# Comparing minimum optical phonon frequency, elastic constant C13 and volume per atom across crystals of space group P3m1

I calculated the minimum optical phonon frequency, elastic constant C13 and volume per atom of 17 crystals of space group P3m1 with Stillinger-Weber. The program used was LAMMPS. The results are collected in the table.

| crystal | min. optical phonon at Γ (cm⁻¹) | C13 (GPa) | volume per atom (Å³) |
|---|---|---|---|
| CdHg4S5 | 17.9 | 46 | 25.07 |
| Hg6Te2SeS3 | 21.3 | 40 | 28.14 |
| Zn2CdHg3Se6 | 22.9 | 37 | 26.10 |
| Zn5HgTe6 | 23.8 | 35 | 29.21 |
| Cd7HgSe8 | 24.2 | 31 | 27.74 |
| Zn4Hg2Te3Se3 | 25.1 | 41 | 27.04 |
| Cd5HgTe3S3 | 28.4 | 32 | 29.13 |
| Zn5HgTeS5 | 29.1 | 88 | 21.95 |
| Zn3Cd2HgSe6 | 29.4 | 36 | 25.15 |
| Cd2Hg2Te3Se | 31.4 | 30 | 32.39 |
| Cd3HgTe2Se2 | 34.1 | 30 | 30.70 |
| Zn3HgTe2SeS | 37.2 | 51 | 25.83 |
| Cd6TeS5 | 37.9 | 32 | 26.19 |
| Zn6TeS5 | 38.2 | 72 | 21.49 |
| ZnCd2HgSe4 | 39.9 | 34 | 26.42 |
| Hg2TeSe | 41.2 | 33 | 30.84 |
| Zn5CdSe3S3 | 42.8 | 49 | 22.18 |

The table spans values of the volume per atom from 21.49 Å³ to 32.39 Å³. The top value is found for Cd2Hg2Te3Se. The bottom value is found for Zn6TeS5. Crystals with a higher elastic constant C13 tend to have a smaller volume per atom. This is a general trend and not a strict rule.

Comparing Hg6Te2SeS3 and Cd6TeS5 shows an exception. The elastic constant C13 is higher for Hg6Te2SeS3 (40 GPa) than for Cd6TeS5 (32 GPa). The volume per atom, however, is larger for Hg6Te2SeS3 (28.14 Å³) than for Cd6TeS5 (26.19 Å³). The mean volume per atom differs between two groups. It is 27.55 Å³ for the 14 crystals that contain mercury. It is 23.29 Å³ for the others.